## Survey of crystals that contain zinc with respect to maximum zone-centre phonon frequency without LO shift and Poisson's ratio

Calculations with MACE-MPA-0 in MACE were carried out for 15 crystals that contain zinc. The table gives the resulting maximum zone-centre phonon frequency without LO shift and Poisson's ratio.

| crystal | max. phonon at Γ, no LO shift (cm⁻¹) | Poisson's ratio |
|---|---|---|
| MgZn3Cd2O6 (P3m1) | 548 | 0.376 |
| Zn7CdO8 (Amm2) | 521 | 0.362 |
| ZnBePb2As4 (I-42m) | 479 | 0.350 |
| ZnCdHgSe3 (P3m1) | 199 | 0.348 |
| ZnCoRuGe (F-43m) | 205 | 0.344 |
| ZnSnO2 (C2/m) | 547 | 0.344 |
| MgZn2P2 (P-3m1) | 279 | 0.328 |
| MgZn2CdTe4 (Cm) | 239 | 0.327 |
| CaZn2SbAs (P3m1) | 175 | 0.311 |
| Mg3Zn2CdO6 (Cm) | 573 | 0.298 |
| MgHfZnSiO6 (R3) | 679 | 0.295 |
| Zn2TeSe (R-3m) | 152 | 0.294 |
| Zn2Al3InO8 (R-3m) | 661 | 0.291 |
| Nb6ZnSn (Pm-3) | 119 | 0.290 |
| MgZnO2 (P4/mmm) | 460 | 0.276 |

For the crystals listed, the maximum zone-centre phonon frequency without LO shift gives no reliable indication of the Poisson's ratio. The mean Poisson's ratio is 0.342 for the 5 crystals that contain cadmium and 0.312 for all other crystals in the table. The Poisson's ratio ranges from 0.276 for MgZnO2 to 0.376 for MgZn3Cd2O6.